The table below gives c-axis Drude plasma energy and density for 7 elemental crystals, all calculated with WC using SIESTA.

```
crystal  structure  c-axis Drude plasma energy (eV)  density (g/cm³)
Zn             hcp                             11.1             8.06
Sn        I4_1/amd                              8.5             7.16
Na             bcc                              6.2             1.05
Li             bcc                              6.8             0.57
Ag             hcp                              9.1            10.60
In          I4/mmm                             10.3             7.27
Mg             hcp                              8.2             1.79
```

As a rule, the higher the density, the higher the c-axis Drude plasma energy, although the trend is not strict. One exception is Na: its density is higher than that of Li (1.05 g/cm³ against 0.57 g/cm³), yet its c-axis Drude plasma energy is lower (6.2 eV against 6.8 eV). Of all entries, Zn has the highest c-axis Drude plasma energy, at 11.1 eV, and Na has the lowest, at 6.2 eV.